# Computed c-axis Drude plasma energy, Poisson's ratio and maximum zone-centre phonon frequency without LO shift for a set of crystals of space group I4/mmm

This table contains 10 crystals of space group I4/mmm. For each, the c-axis Drude plasma energy, Poisson's ratio and maximum zone-centre phonon frequency without LO shift were calculated with PBEsol in the unnamed code.

```
crystal   c-axis Drude plasma energy (eV)  Poisson's ratio  max. phonon at Γ, no LO shift (cm⁻¹)
LaC2                                 6.55            0.341                               1655.60
Ta2Mo3                               6.68            0.315                                263.56
Ag3Pt                                6.69            0.370                                189.82
Sn                                  11.11            0.392                                196.66
Ti2MoCN2                             3.05            0.249                                632.94
Sc2PC2                               5.50            0.208                                913.70
NiCu2Pt                              5.21            0.368                                253.71
TaNb2                                7.81            0.386                                197.32
NiAgRu2                              4.44            0.349                                244.78
HfTi2C3                              3.17            0.207                                676.63
```

The maximum zone-centre phonon frequency without LO shift ranges from 189.82 cm⁻¹ for Ag3Pt to 1655.60 cm⁻¹ for LaC2. Crystals with a higher Poisson's ratio tend to have a lower maximum zone-centre phonon frequency without LO shift. Compared with Ti2MoCN2, LaC2 has a higher Poisson's ratio (0.341 against 0.249) but a maximum zone-centre phonon frequency without LO shift that is higher (1655.60 cm⁻¹ against 632.94 cm⁻¹). This pair runs against the tendency. The mean maximum zone-centre phonon frequency without LO shift is 969.72 cm⁻¹ among the 4 crystals that contain carbon and 224.31 cm⁻¹ among the others.